**Computed values of volume per atom and formation energy for crystals of four elements**

For 8 crystals of four elements, the volume per atom and formation energy were calculated with MACE-MPA-0 using MACE. The results are collected in the following table.

```
crystal      structure  volume per atom (Å³)  formation energy (eV/atom)
Sr2ZrTiO6       P4/mbm                13.278                      -3.334
Ba3HfTi2O9        Amm2                13.851                      -3.317
LaTiAl2O6        I-42m                10.264                      -3.091
Ba3Ti2SnO9        Amm2                13.647                      -2.916
Ba3Ge2B6O16        P-1                12.434                      -2.645
Ti12AlIn3N4      Im-3m                14.699                      -0.939
ZnCd3Se2S2          Cm                26.577                      -0.663
CuAuSi4Sn4          C2                20.850                       0.153
```

- There is a general tendency for the volume per atom to be larger in crystals whose formation energy is higher.
- Ba3Ge2B6O16 and Ba3HfTi2O9 run against this tendency. Ba3Ge2B6O16 has the higher formation energy of the two (-2.645 eV/atom against -3.317 eV/atom), yet its volume per atom is smaller (12.434 Å³ against 13.851 Å³).
- CuAuSi4Sn4 shows the highest formation energy, 0.153 eV/atom, whereas Sr2ZrTiO6 shows the lowest, -3.334 eV/atom.